# Minimum direct gaps of crystals of three elements, calculated values

I computed the minimum direct gaps for 13 crystals of three elements with TPSS, using VASP, and collect the results in the following table. I took the crystal structures from earlier relaxations with PBEsol. I obtained the mean atomic mass from the formula of each crystal, not from the calculations.

```
crystal  structure  minimum direct gap (eV)  mean atomic mass (u)
ZrSiO4       P-6m2                    5.250                 30.55
KMgAs       P6_3mc                    0.546                 46.11
NaNbO3         R-3                    4.256                 32.78
GaHO2       Pmn2_1                    3.567                 25.68
Ti3SnO8        R-3                    1.987                 32.53
ScBiO3         R3m                    3.473                 60.39
CsLuS2    P6_3/mmc                    2.977                 93.00
AlGa7N8       P3m1                    2.041                 39.19
CuTe2I      P2_1/c                    0.961                111.41
LaBi3O8         Cm                    1.348                 74.49
ScInO3        C2/m                    3.132                 41.55
In2AsP          Cm                    0.215                 83.88
InAlSb2      F-43m                    0.702                 96.33
```

Crystals with a higher mean atomic mass mostly have a smaller minimum direct gap. The tendency does not hold for ScBiO3 and Ti3SnO8: although the mean atomic mass of ScBiO3 (60.39 u) is higher than that of Ti3SnO8 (32.53 u), the minimum direct gap of ScBiO3 (3.473 eV) is larger than that of Ti3SnO8 (1.987 eV). The mean atomic mass is nearly the same for NaNbO3 and Ti3SnO8 (32.78 u and 32.53 u), yet their minimum direct gaps differ clearly: 4.256 eV and 1.987 eV.